## Minimum direct gap and effective electron mass of crystals that contain lead

This table holds calculated minimum direct gap and effective electron mass for 6 crystals that contain lead. The method was PBEsol, and the program was GPAW. The structures used here had been relaxed with r2SCAN.

```
crystal	minimum direct gap (eV)	electron mass (mₑ)
MgPb4Se2S3 (Cm)	1.030	0.217
ZnPbSe2 (Pmn2_1)	1.501	0.449
RbPbBr3 (Pnma)	2.781	0.575
KPbBr3 (Pnma)	3.218	0.596
BaZr2PbO6 (Cmcm)	3.143	0.625
CsPbBr3 (Pnma)	2.857	0.672
```

The largest effective electron mass is that of CsPbBr3, at 0.672 mₑ, and the smallest is that of MgPb4Se2S3, at 0.217 mₑ. A larger minimum direct gap tends to go with a larger effective electron mass, though not without exceptions. KPbBr3 and CsPbBr3 go against this tendency. The minimum direct gap of KPbBr3 is 3.218 eV and that of CsPbBr3 is 2.857 eV, but the effective electron mass of KPbBr3, 0.596 mₑ, is smaller than that of CsPbBr3, 0.672 mₑ.